### Mean nearest-neighbour distance and Debye temperature across crystals that contain gallium

We now look at 9 crystals that contain gallium. Their mean nearest-neighbour distance and Debye temperature, as given below, come from PET-OMAD-S+D3(BJ) calculations carried out in UPET 0.3.1.

| crystal | structure | mean nearest-neighbour distance (Å) | elastic Debye temperature (K) |
|---|---|---|---|
| GaIn2Sb2As | Imm2 | 2.577 | 209 |
| Ga5As4P | R3m | 2.395 | 325 |
| Al3GaIn2As3P3 | Cm | 2.392 | 331 |
| AlGa2As2N | I-4m2 | 2.225 | 367 |
| ScGa5N6 | P3m1 | 1.948 | 540 |
| YScGaN3 | P3m1 | 2.219 | 568 |
| Sc2GaIn3N6 | C2/m | 2.196 | 568 |
| AlGa3InN5 | Cm | 1.983 | 582 |
| ScGaN2 | R-3m | 2.146 | 661 |

There is a general tendency for the mean nearest-neighbour distance to be smaller in crystals whose Debye temperature is higher. Not every pair follows this. Although ScGaN2 has a higher Debye temperature than ScGa5N6 (661 K against 540 K), its mean nearest-neighbour distance is larger (2.146 Å against 1.948 Å). Among these crystals, GaIn2Sb2As has the largest mean nearest-neighbour distance, at 2.577 Å, and ScGa5N6 the smallest mean nearest-neighbour distance, at 1.948 Å.